For 7 zinc vacancies, maximum shift of a host atom and outward shift of the neighbours were calculated with r2SCAN, using the unnamed code. The results are tabulated below.

| crystal | crystal structure | defect | max. shift of a host atom (Å) | mean outward shift of neighbours (Å) |
|---|---|---|---|---|
| MgZnO2 | R3m | Zn vacancy, cell of 27 atoms | 0.261 | 0.23 |
| ZnO | R3m | Zn vacancy (site 1 of 4), cell of 31 atoms | 0.202 | 0.18 |
| Zn3TeO6 | R3 | Zn vacancy (site 3 of 3), cell of 39 atoms | 0.162 | 0.15 |
| Mg3Zn2O5 | I4/mmm | Zn vacancy, cell of 49 atoms | 0.172 | 0.14 |
| ZnGa2O4 | spinel | Zn vacancy, cell of 27 atoms | 0.126 | 0.12 |
| ZnAl2Se4 | I-4 | Zn vacancy, cell of 34 atoms | 0.093 | -0.08 |
| LiZn2Ru | Heusler | Zn vacancy, cell of 31 atoms | 0.151 | -0.09 |

A larger outward shift of the neighbours generally goes with a larger maximum shift of a host atom, though not in every case. Compare the Zn vacancy in Zn3TeO6 and the Zn vacancy in Mg3Zn2O5: outward shift of the neighbours is 0.15 Å and 0.14 Å, maximum shift of a host atom is 0.162 Å and 0.172 Å. So the Zn vacancy in Zn3TeO6 has the larger outward shift of the neighbours but the smaller maximum shift of a host atom.